Calculated values of mean nearest-neighbour distance and density are given for 13 crystals of space group Pmm2. The calculations used LDA in GPAW 26.7.0. The mean atomic mass is not a calculated result but follows from the formula.

| crystal | mean nearest-neighbour distance (Å) | mean atomic mass (u) | density (g/cm³) |
|---|---|---|---|
| In3Sb | 3.100 | 116.55 | 7.705 |
| SrPbAsI | 2.900 | 124.16 | 4.821 |
| PtRh2Mo | 2.658 | 124.21 | 14.761 |
| MgHgTeSe | 2.631 | 107.87 | 6.069 |
| In4As3P | 2.564 | 89.38 | 5.594 |
| Nb3AlRhMo3 | 2.553 | 87.06 | 9.364 |
| ZnCdTeSe | 2.526 | 96.09 | 5.965 |
| GaInSbP | 2.498 | 84.32 | 5.374 |
| Co2CuAg | 2.468 | 72.32 | 10.075 |
| ZnHgTeS | 2.457 | 106.41 | 6.956 |
| GaB3P2N2 | 1.608 | 24.01 | 2.996 |
| AlB3P2N2 | 1.600 | 18.67 | 2.391 |
| GaBN2 | 1.541 | 27.14 | 4.138 |

As a tendency, a larger mean nearest-neighbour distance goes with a higher mean atomic mass. Compare Nb3AlRhMo3 with ZnHgTeS: the mean nearest-neighbour distance is 2.553 Å against 2.457 Å, so larger for Nb3AlRhMo3, while the mean atomic mass of Nb3AlRhMo3 is lower, 87.06 u against 106.41 u. Values of mean nearest-neighbour distance range from 1.541 Å for GaBN2 to 3.100 Å for In3Sb.

LDA usually gives volumes slightly smaller than measured, and so densities slightly too high.